For 15 crystals of space group Amm2, the mean nearest-neighbour distance and density given here were computed with PET-OMAD-S, using UPET.

<table>
<tr><th>crystal</th><th>mean nearest-neighbour distance (Å)</th><th>density (g/cm³)</th></tr>
<tr><td>TiW2CN2</td><td>2.1487</td><td>12.58</td></tr>
<tr><td>Ta2Si3Ge</td><td>2.6866</td><td>9.71</td></tr>
<tr><td>Au4SiPbP4</td><td>2.3365</td><td>9.62</td></tr>
<tr><td>Zr3HfCN3</td><td>2.2664</td><td>8.82</td></tr>
<tr><td>TaCuTe3</td><td>2.6613</td><td>8.68</td></tr>
<tr><td>BaTi2PbO6</td><td>2.0215</td><td>7.08</td></tr>
<tr><td>Si5Pb3</td><td>2.4934</td><td>5.96</td></tr>
<tr><td>Ba2SrTi3O9</td><td>2.0582</td><td>5.79</td></tr>
<tr><td>Ge3Sn3TeSe3S2</td><td>2.7017</td><td>5.76</td></tr>
<tr><td>Na4Au2TeC</td><td>2.4846</td><td>5.53</td></tr>
<tr><td>Ca4InAuN2</td><td>2.4667</td><td>5.12</td></tr>
<tr><td>In4AsP3</td><td>2.5563</td><td>4.99</td></tr>
<tr><td>SiGe7</td><td>2.4276</td><td>4.98</td></tr>
<tr><td>AgGaS2</td><td>2.3291</td><td>4.68</td></tr>
<tr><td>CrMoO6</td><td>1.6816</td><td>3.68</td></tr>
</table>

Of the crystals in the table, Ge3Sn3TeSe3S2 has the largest mean nearest-neighbour distance, at 2.7017 Å, and CrMoO6 has the smallest, at 1.6816 Å. Across these crystals, knowing the mean nearest-neighbour distance says little about the density. With a mean nearest-neighbour distance of 2.6866 Å for Ta2Si3Ge and 2.7017 Å for Ge3Sn3TeSe3S2, the two are close in this respect, whereas the density is 9.71 g/cm³ for Ta2Si3Ge and 5.76 g/cm³ for Ge3Sn3TeSe3S2.